The band gap, electron affinity and ionisation energy of 14 films that contain phosphorus were calculated with r2SCAN+D3(BJ), using GPAW 26.7.0, and are collected in the table. Before these calculations, all structures were relaxed with PBE.

| crystal | crystal structure | film | band gap (eV) | electron affinity (eV) | ionisation energy (eV) |
|---|---|---|---|---|---|
| ZnGeP2(110) | I-42d | 7.8 Å | 0.875 | 4.688 | 5.563 |
| Ga3Sb2P(100) | I-4m2 | 6.3 Å | 0.154 | 4.665 | 4.819 |
| AlB2AsP2(11-20) | P3m1 | 8.7 Å | 0.751 | 4.577 | 5.328 |
| Al5Ga5As6P4(11-20) | – | 10 Å, P at the surface | 1.153 | 4.392 | 5.545 |
| GaInAsP(11-20) | P3m1 | 6.2 Å | 1.319 | 4.308 | 5.626 |
| B6P(0001) | R-3m | 7.9 Å | 1.473 | 4.262 | 5.735 |
| Al2GaP3(100) | I-4m2 | 7.8 Å | 1.694 | 4.232 | 5.926 |
| Al3Ga2As3P2(100) | Imm2 | 8.0 Å | 1.540 | 4.108 | 5.647 |
| AlGaTlP3(010) | Imm2 | 8.0 Å | 1.394 | 4.012 | 5.406 |
| Al2GaP2N(100) | I-4m2 | 7.3 Å | 1.262 | 3.938 | 5.200 |
| Ga4SbAsP2(11-20) | – | 8 Å, As at the surface | 1.502 | 3.904 | 5.406 |
| Al3AsP2(100) | Pmn2_1 | 3.9 Å | 2.491 | 3.670 | 6.161 |
| Ga4BiSbP2(11-20) | – | 8 Å, Bi at the surface | 1.202 | 3.662 | 4.863 |
| Na2InCuP2(001) | – | 7 Å, Na at the surface | 0.463 | 1.790 | 2.252 |

- The ionisation energy of Al3AsP2(100), 6.161 eV, is the highest ionisation energy in the set. At the other end lies Na2InCuP2(001), with 2.252 eV.
- Crystals with a higher ionisation energy tend to have a larger band gap.
- ZnGeP2(110) and Al2GaP2N(100) run counter to this trend. The ionisation energy is 5.563 eV for ZnGeP2(110) and 5.200 eV for Al2GaP2N(100), whereas the band gap is 0.875 eV and 1.262 eV, so that the band gap of ZnGeP2(110) is smaller despite its higher ionisation energy.